Using MACE 0.3.16 with MACE-MPA-0, the formation energy, bulk modulus and Young's modulus were calculated for 7 crystals that contain platinum, and the table below presents them side by side.

| crystal | formation energy (eV/atom) | bulk modulus (GPa) | Young's modulus (GPa) |
|---|---|---|---|
| NiPtRu2Si4 (Pm) | −0.63 | 188 | 235.39 |
| Mn2Fe2CoNiPt2 (C2/m) | −0.07 | 173 | 214.03 |
| Fe4CoNi4Pt (Pm) | −0.05 | 183 | 205.35 |
| Fe3Pt5 (Pm) | −0.13 | 216 | 192.63 |
| CoNi4Pd8Pt3 (R3m) | 0.03 | 184 | 169.95 |
| PdPt3 (R-3m) | −0.02 | 227 | 155.08 |
| Fe9PtSn2 (Cmmm) | 0.06 | 147 | 149.58 |

Of all the crystals in the table, Fe9PtSn2 has the highest formation energy, at 0.06 eV/atom, whereas NiPtRu2Si4 has the lowest formation energy, at −0.63 eV/atom. The table suggests that the formation energy runs against the Young's modulus, so that a higher Young's modulus generally goes along with a lower formation energy. A counterexample is provided by Mn2Fe2CoNiPt2, whose Young's modulus of 214.03 GPa is higher than the 192.63 GPa of Fe3Pt5, while its formation energy (−0.07 eV/atom) is nevertheless higher than the −0.13 eV/atom of Fe3Pt5.